**Results for crystals that contain lutetium: band gap, formation energy and volume per atom**

Calculations with WC, carried out in SIESTA, provide the band gap, formation energy and volume per atom of the 10 crystals that contain lutetium listed below. The values of mean atomic mass were taken from the formulas and are not outputs of the calculations.

\begin{tabular}{lrrrrr}
\hline
crystal & structure & band gap (eV) & formation energy (eV/atom) & mean atomic mass (u) & volume per atom (Å³) \\
\hline
LiLuF4 & I4\_1/a & 7.4 & -3.84 & 43.0 & 11.570 \\
LuAlO3 & C2/m & 4.2 & -3.24 & 50.0 & 11.319 \\
LuScO3 & C2/m & 3.8 & -3.61 & 53.6 & 12.934 \\
LuScO3 & P3m1 & 3.6 & -3.65 & 53.6 & 11.743 \\
Li2Lu & cubic Laves & 0.0 & 0.16 & 62.9 & 21.613 \\
LaLu2ScO6 & P3m1 & 3.5 & -3.65 & 63.0 & 13.019 \\
LuCuS2 & P3m1 & 1.2 & -1.48 & 75.7 & 18.900 \\
Lu2Al3In3 & Pmm2 & 0.0 & -0.36 & 96.9 & 20.559 \\
Lu2Ga3In3 & Pmm2 & 0.0 & -0.42 & 112.9 & 20.696 \\
LuAuSn & half-Heusler & 0.0 & -0.81 & 163.5 & 23.626 \\
\hline
\end{tabular}

The data indicate that band gap and formation energy tend to move in opposite directions. A larger band gap is mostly accompanied by a lower formation energy. This does not hold for LuAlO3 and LaLu2ScO6. The band gap is 4.2 eV for LuAlO3 and 3.5 eV for LaLu2ScO6, whereas the formation energy is -3.24 eV/atom for LuAlO3 and -3.65 eV/atom for LaLu2ScO6, so that the formation energy of LuAlO3 is higher. The 4 crystals that contain oxygen have a mean formation energy of -3.54 eV/atom, compared with -1.12 eV/atom for the remaining crystals. At 0.16 eV/atom, the formation energy of Li2Lu is the highest in this set. That of LiLuF4, at -3.84 eV/atom, is the lowest.